## Point defects in crystals that contain indium: calculated distance to the site's neighbours and change in volume per atom

Using PBEsol in VASP, we calculate the distance to the site's neighbours and change in volume per atom for each of 9 point defects in crystals that contain indium. The table shows the values.

```
crystal    crystal structure                                           defect  mean distance to neighbours (Å)  change in volume (%)
Ga2InP3                 P3m1                       Ti-doped, cell of 24 atoms                            2.414                   0.8
In7Bi                  P-6m2                                         14.3% Pb                            3.375                   2.0
AlInAs2                P-4m2  25% Cd, +2.4% biaxial strain in the (001) plane                            2.615                  -0.1
Y2Sc2InN5                R3m                       Hg-doped, cell of 40 atoms                            2.433                   0.6
Sc4InN5                 R-3m                        O-doped, cell of 30 atoms                            2.319                  -0.2
GaIn3P4                P-43m                                         12.5% Te                            2.807                   5.7
AlGaInN3                Imm2                       Cd-doped, cell of 30 atoms                            2.197                   0.2
Sc3In2N5                R-3m                                         16.7% Ti                            2.184                  -1.9
YScInN3                 I4mm                                          16.7% O                            2.358                   1.1
```

- As a tendency, the table pairs a larger change in volume per atom with a larger distance to the site's neighbours.
- YScInN3 with 16.7% O and AlInAs2 with 25% Cd go against this tendency. The change in volume per atom of YScInN3 with 16.7% O is larger (1.1 % against -0.1 %), yet its distance to the site's neighbours is smaller (2.358 Å against 2.615 Å).
- GaIn3P4 with 12.5% Te has the largest change in volume per atom in the table, 5.7 %, and Sc3In2N5 with 16.7% Ti has the smallest change in volume per atom, -1.9 %.